The table lists the change in volume per atom and distance to the site's neighbours of 17 point defects in crystals that contain arsenic, all calculated with LDA in CP2K 2026.2.

```
crystal	crystal structure	defect	change in volume (%)	mean distance to neighbours (Å)
Al3BAs2P2	P3m1	Si-doped, cell of 32 atoms	2.60	2.252
GaAs	zinc blende	6.25% Sb	3.02	2.725
B6AsP5	Cm	10% Si	0.61	1.998
AlGaInAs3	P3m1	Sn-doped, cell of 24 atoms	1.13	2.597
Al3Ga4BAs4N4	P3m1	Se-doped, cell of 32 atoms	0.60	2.381
In5AsP2N2	I-4m2	10% Sn	0.53	2.472
Ga3In2As5	Cm	25% Ge	-0.70	2.485
GaIn5As3N3	P31m	6.67% Ge	-0.35	2.465
CdSn2As2	R-3m	25% Mg	-0.24	2.832
Al3InSb3As	R3m	8.33% Se	-0.72	2.665
AlGa2SbAs2	P3m1	Cd-doped, cell of 24 atoms	0.92	2.603
Al4Ga4SbAs7	Pm	Zn-doped, cell of 32 atoms	-0.41	2.418
Ga3Sb2As	P3m1	Mg-doped, cell of 24 atoms	0.90	2.624
InAs	zinc blende	6.25% B	-4.28	2.137
GaIn5As5P	P3m1	S-doped, cell of 36 atoms	0.16	2.610
Al2InSbAs2	P3m1	11.1% Se	-0.56	2.633
AlGaAsP	Pmm2	Zn-doped, cell of 32 atoms	-0.34	2.365
```

At the top of the range in distance to the site's neighbours stands CdSn2As2 with 25% Mg with 2.832 Å. At the bottom stands B6AsP5 with 10% Si with 1.998 Å. We find no clear connection between the change in volume per atom and the distance to the site's neighbours among these crystals. The 3 crystals that contain boron have a mean distance to the site's neighbours of 2.210 Å, the others one of 2.545 Å.